**Maximum gap near the Fermi level and change in volume per atom for arsenic-doped crystals**

Here are maximum gap near the Fermi level and change in volume per atom for 12 arsenic-doped crystals. The calculations used GFN1-xTB and were carried out in tblite.

```
crystal	crystal structure	defect	max. gap near the Fermi level (eV)	change in volume (%)
BN	wurtzite	As-doped, cell of 72 atoms	8.05	3.375
C	diamond	As-doped, cell of 54 atoms	5.88	4.354
Si4SnC5	P3m1	As-doped, cell of 40 atoms	1.20	3.488
MoS2	P6_3/mmc	As-doped, +0.75% biaxial strain in the (0001) plane, cell of 24 atoms	0.92	-0.593
W2SeS3	P-3m1	As-doped, cell of 36 atoms	0.84	-1.939
MoSe2	R3m	As-doped, −0.75% biaxial strain in the (0001) plane, cell of 36 atoms	0.83	-1.349
MoSeS	P-6m2	As-doped, +2% biaxial strain in the (0001) plane, cell of 24 atoms	0.67	-1.059
SiGe	wurtzite	As-doped, cell of 48 atoms	0.48	-0.523
W4Se7S	P3m1	As-doped, cell of 36 atoms	0.47	-1.788
Mo4Se5S3	P3m1	As-doped, cell of 36 atoms	0.39	-1.776
WSe2	P6_3/mmc	As-doped, cell of 24 atoms	0.37	-3.039
W3MoSe8	Pmm2	As-doped, cell of 24 atoms	0.32	-3.230
```

Crystals with a larger maximum gap near the Fermi level mostly have a larger change in volume per atom as well. As-doped W2SeS3 and As-doped SiGe are one exception to this. The maximum gap near the Fermi level of As-doped W2SeS3 is larger (0.84 eV against 0.48 eV). Its change in volume per atom is smaller (-1.939 % against -0.523 %).